For 7 sheets that contain tungsten, we calculated the band gap and effective hole mass with LDA, using SIESTA 5.4.2. The results are collected in the table below. Relaxation of the crystal structures had been carried out earlier, with PBE+D3(BJ).

```
crystal            form  band gap (eV)  hole mass (mₑ)
W2SeS3     single layer           1.84           0.449
WMoSeS3    single layer           1.70           0.528
WMoSe4     single layer           1.59           0.584
WMo2Se3S3  single layer           1.69           0.597
W3MoS8         2 layers           1.23           0.865
WMoS4          2 layers           1.17           0.899
WMoSe3S        3 layers           0.80           0.973
```

The largest effective hole mass in the table belongs to WMoSe3S (0.973 mₑ), and the smallest to W2SeS3 (0.449 mₑ). Crystals with a larger effective hole mass tend to have a smaller band gap, although the trend is not strict. Compared with WMoSe4, WMo2Se3S3 has a larger effective hole mass (0.597 mₑ versus 0.584 mₑ) but a band gap that is larger (1.69 eV versus 1.59 eV), contrary to the general tendency.